The table below lists 14 crystals that contain manganese. For each crystal it gives the volume per atom and maximum atomic spin moment. All values were calculated with PBEsol in the unnamed plane-wave code.

| crystal | volume per atom (Å³) | max. spin moment of an atom (μB) |
|---|---|---|
| Mn2ZnHgSb4 (P-3m1) | 21.382 | 2.64 |
| Mn2CrTe3 (C2/m) | 20.988 | 3.69 |
| MnCo2Sn3 (Imma) | 17.033 | 2.54 |
| YMn6Sn6 (P6/mmm) | 16.969 | 2.22 |
| MnPd2Pt2Ru3 (Pmmm) | 13.780 | 1.94 |
| MnCu4Sn (R3m) | 13.476 | 3.97 |
| MnZn5Cd2O8 (P3m1) | 12.904 | 3.75 |
| MnRh2Si (I4/mmm) | 12.887 | 3.55 |
| Mn3OF5 (P-1) | 12.100 | 4.07 |
| NbMnC (Pnc2) | 11.602 | 1.46 |
| MnFeP2 (Pmc2_1) | 11.024 | 0.61 |
| MnFeNi2 (Pmmm) | 10.826 | 2.74 |
| Mn3Si (Pm-3n) | 10.609 | 0.54 |
| MnNi3O4 (P2/m) | 9.084 | 3.69 |

We looked for a connection between the volume per atom and the maximum atomic spin moment. In this table, none is clearly visible.